The electron affinity and ionisation energy of 8 films that contain antimony were obtained from r2SCAN+D4 calculations run in VASP 6.6.1, and the results are tabulated here. The geometries used here came from an earlier relaxation with r2SCAN.

\begin{tabular}{lrrrr}
\hline
crystal & crystal structure & film & electron affinity (eV) & ionisation energy (eV) \\
\hline
MgSb2O6(100) & P4\_2/mnm & 4.7 Å & 6.106 & 8.4 \\
KAgSb2S4(100) & C2 & 17.1 Å & 3.621 & 5.1 \\
SbAs(11-20) & R3m & 6.1 Å & 4.528 & 5.1 \\
Ga3Sb2As(100) & I-4m2 & 4.2 Å & 4.009 & 5.0 \\
Al2InSb3(100) & I-4m2 & 11.1 Å & 4.130 & 4.9 \\
NaMgSb(101) & P4/nmm & 11.8 Å & 3.942 & 4.9 \\
AlIn2SbP2(010) & Imm2 & 10.7 Å & 4.137 & 4.8 \\
InAuSb2(11-20) & P3m1 & 6.4 Å & 4.672 & 4.8 \\
\hline
\end{tabular}

The ionisation energy and the electron affinity appeared unrelated across the table. No crystal in the table had an electron affinity above that of MgSb2O6(100), which was 6.106 eV, or below that of KAgSb2S4(100), which was 3.621 eV.